## Volume per atom and formation energy in crystals of space group I4/mcm

For 13 crystals of space group I4/mcm, the volume per atom and formation energy given below were calculated with SevenNet-0 using SevenNet 0.13.0. Unlike the other quantities, the mean atomic mass is taken from the formula rather than calculated.

| crystal | volume per atom (Å³) | formation energy (eV/atom) | mean atomic mass (u) |
|---|---|---|---|
| YAlO3 | 10.3 | -3.304 | 33 |
| LaGaO3 | 12.1 | -2.701 | 51 |
| KGaF4 | 15.7 | -2.595 | 31 |
| SrSnO3 | 13.8 | -2.254 | 51 |
| CaSnO3 | 13.0 | -2.225 | 41 |
| AlInO3 | 10.5 | -2.122 | 38 |
| MgSnO3 | 12.2 | -1.782 | 38 |
| Cs3ZnBr5 | 41.8 | -1.664 | 96 |
| GaBiO3 | 11.8 | -1.459 | 65 |
| CaB2C2 | 10.7 | -0.427 | 17 |
| AlAu2 | 18.6 | -0.322 | 140 |
| CoSn2 | 18.6 | -0.097 | 99 |
| AgAu2 | 19.0 | 0.131 | 167 |

Crystals with a higher mean atomic mass generally have a larger volume per atom. GaBiO3 departs from this: its mean atomic mass is higher than that of KGaF4 (65 u against 31 u), yet its volume per atom is smaller (11.8 Å³ against 15.7 Å³). For the 7 crystals that contain oxygen, the mean volume per atom is 12.0 Å³, against 20.7 Å³ for the others. Along MgSnO3 12.2 Å³, CaSnO3 13.0 Å³, SrSnO3 13.8 Å³, with one element descending its group, the volume per atom grows at every step.